Values of densities of states near the Fermi level for 7 crystals of space group Pmmm follow. They were calculated with PBEsol in Elk. Before these calculations, each structure was relaxed with r2SCAN. The mean atomic mass requires no calculation, only the formula.

| crystal | mean atomic mass (u) | DOS within 0.2 eV of the Fermi level (states/eV per atom) |
|---|---|---|
| Ti3VSi4 | 38.36 | 0.64 |
| Ti3NbSi4 | 43.61 | 0.61 |
| Ti3MoSi4 | 43.99 | 0.62 |
| AlCu3 | 54.41 | 0.28 |
| Ti3TaSi4 | 54.61 | 0.61 |
| ZrHfSiGe | 92.61 | 0.41 |
| Nb3Ru4Mo | 97.37 | 1.13 |

The mean atomic mass does not follow the density of states near the Fermi level in any clear way here. The density of states near the Fermi level ranges from 0.28 states/eV per atom for AlCu3 to 1.13 states/eV per atom for Nb3Ru4Mo.